Calculated mean nearest-neighbour distance and density of states near the Fermi level of crystals of space group Pmc2_1

Listed here are 8 crystals of space group Pmc2_1 with their mean nearest-neighbour distance and density of states near the Fermi level. The values were calculated with r2SCAN+rVV10, using the unnamed plane-wave code. Mean atomic masses are derived from the formulae, not from the calculations.

| crystal | mean atomic mass (u) | mean nearest-neighbour distance (Å) | DOS within 0.2 eV of the Fermi level (states/eV per atom) |
|---|---|---|---|
| NiPdGe2 | 77.6 | 2.39 | 0.291 |
| NiIrGe2 | 99.0 | 2.38 | 0.290 |
| CoNiGe2 | 65.7 | 2.31 | 0.287 |
| NiPtGe2 | 99.8 | 2.39 | 0.281 |
| PdPtSi2 | 89.4 | 2.42 | 0.253 |
| NiPtSi2 | 77.5 | 2.31 | 0.216 |
| CoPtSi2 | 77.5 | 2.28 | 0.189 |
| PtIrSi2 | 110.9 | 2.40 | 0.131 |

- No crystal in the table exceeds the mean nearest-neighbour distance of PdPtSi2, which is 2.42 Å, and none falls below that of CoPtSi2, which is 2.28 Å.
- On the whole, the mean atomic mass is higher where the mean nearest-neighbour distance is larger.
- Compared with NiPtGe2, PdPtSi2 has the larger mean nearest-neighbour distance (2.42 Å against 2.39 Å) and yet the lower mean atomic mass (89.4 u against 99.8 u).